Progress table: density, formation energy, Young's modulus and volume per atom of crystals that contain hydrogen

Below are the density, formation energy, Young's modulus and volume per atom for 9 crystals that contain hydrogen. I obtained every value from MACE-MPA-0+D3(BJ) calculations run in MACE 0.3.16.

```
crystal              density (g/cm³)  formation energy (eV/atom)  Young's modulus (GPa)  volume per atom (Å³)
Li2PdH4 (I4/mmm)                3.29                      −0.383                  40.66                   9.0
AgAsH4O4 (P2/m)                 4.08                      −0.879                  40.19                  10.2
RbBH8O7 (P-1)                   2.06                      −1.426                  23.41                  10.2
MgZnH4O4 (P2/m)                 3.23                      −1.634                  75.17                   8.1
LiHO (R3m)                      1.70                      −1.683                  81.63                   7.8
MgH2O2 (P-3m1)                  2.42                      −1.950                 115.15                   8.0
AlHO2 (Pmmn)                    2.95                      −2.477                  89.55                   8.4
AlHO2 (Pmn2_1)                  3.51                      −2.516                 323.16                   7.1
NaCa2LiSi2H2O8 (P1)             2.72                      −2.684                 114.22                  11.3
```

Among these results, RbBH8O7 has the lowest Young's modulus (23.41 GPa) and AlHO2 (Pmn2_1) the highest Young's modulus (323.16 GPa). I see a general tendency for a higher Young's modulus to go with a lower formation energy. I note an exception in Li2PdH4 compared with RbBH8O7: its Young's modulus is higher (40.66 GPa versus 23.41 GPa), while its formation energy is higher (−0.383 eV/atom versus −1.426 eV/atom).